### Crystals of space group P4mm and their calculated band gap and lattice parameter c

This table contains the band gap and lattice parameter c of 6 crystals of space group P4mm. All values were obtained from calculations with r2SCAN in the unnamed code.

| crystal | band gap (eV) | c (Å) |
|---|---|---|
| AlCoCuRu | 0.0 | 5.772 |
| TiPbS3 | 0.4 | 5.635 |
| BaTiSe3 | 0.0 | 5.190 |
| BaTiS3 | 0.0 | 4.916 |
| PbTiO3 | 2.1 | 4.486 |
| BaTiO3 | 2.2 | 4.113 |

A tendency can be observed for the lattice parameter c to be smaller in crystals whose band gap is larger, though not without exceptions. Compared with BaTiS3, TiPbS3 has the larger band gap (0.4 eV against 0.0 eV) and nevertheless the larger lattice parameter c (5.635 Å against 4.916 Å), contrary to the tendency.